In this example, VASP and PBE were used to calculate the gap between filled and empty levels, maximum atomic spin moment and maximum shift of a host atom for 6 point defects in crystals that contain zirconium, and the results are collected in the table below.

```
crystal    crystal structure                                      defect  gap between filled and empty levels (eV)  max. spin moment of an atom (μB)  max. shift of a host atom (Å)
ZrHf3O8                   P1  Hf vacancy (site 1 of 3), cell of 23 atoms                                       0.0                             0.624                           0.86
Mg2Zr3O8              P6_3mc                Zr vacancy, cell of 25 atoms                                       0.2                             0.694                           0.58
Zr2HfTiO8              I-42m            H interstitial, cell of 25 atoms                                       0.0                             0.545                           0.35
ZrHfO4                P2_1/m           Li interstitial, cell of 25 atoms                                       0.1                             0.259                           0.32
Zr3HfO8                I-42m  Zr vacancy (site 2 of 2), cell of 23 atoms                                       0.0                             0.576                           0.19
Zr2SiGeO8               Cmm2  Zr vacancy (site 2 of 2), cell of 23 atoms                                       0.0                             0.470                           0.16
```

As a general pattern, the maximum shift of a host atom tends to be larger where the maximum atomic spin moment is larger. Some crystals may not follow it. Not every pair follows it. Compare the Zr vacancy in Mg2Zr3O8 and the Hf vacancy in ZrHf3O8: the maximum atomic spin moment of the Zr vacancy in Mg2Zr3O8 is 0.694 μB, that of the Hf vacancy in ZrHf3O8 is 0.624 μB, but for the maximum shift of a host atom we find 0.58 Å for the Zr vacancy in Mg2Zr3O8 and 0.86 Å for the Hf vacancy in ZrHf3O8, so the maximum shift of a host atom of the Zr vacancy in Mg2Zr3O8 is smaller.